# Calculated band gaps of crystals that contain potassium

We calculated the band gaps of 13 crystals that contain potassium with PBE0. The runs were done in the unnamed code. The table shows the results. Before these calculations, the structures were relaxed with PBEsol. Mean atomic mass is fixed by the formula. It is not an output of the calculations.

```
crystal            mean atomic mass (u)  band gap (eV)
KNaMnF4 (I4mm)                    27.57           5.01
KNaFeF4 (I4mm)                    27.70           3.96
KNaNiF4 (I4mm)                    28.11           7.13
KNa2Cl3 (Immm)                    31.90           7.12
KScZr2O6 (Amm2)                   36.25           5.89
KLaTi2O6 (I-42m)                  36.97           4.22
KLaTi2O6 (Amm2)                   36.97           4.14
KLaZr2O6 (Amm2)                   45.64           5.56
KLaSn2O6 (P4/mmm)                 51.14           3.92
KAg2Cl3 (Immm)                    60.20           3.82
KIn2Cl3 (Immm)                    62.51           3.34
KCd4P3 (R-3m)                     72.71           1.25
K2BiSbTe4 (C2/m)                 114.92           1.94
```

The largest value of the band gap is 7.13 eV, for KNaNiF4. The smallest is 1.25 eV, for KCd4P3. Crystals with a larger band gap mostly have a lower mean atomic mass. KLaZr2O6 is an exception. Its band gap is larger than that of KNaFeF4 (5.56 eV against 3.96 eV). But its mean atomic mass is higher: 45.64 u against 27.70 u. Mean band gap of the 4 crystals that contain sodium: 5.80 eV. Mean band gap of the others: 3.79 eV.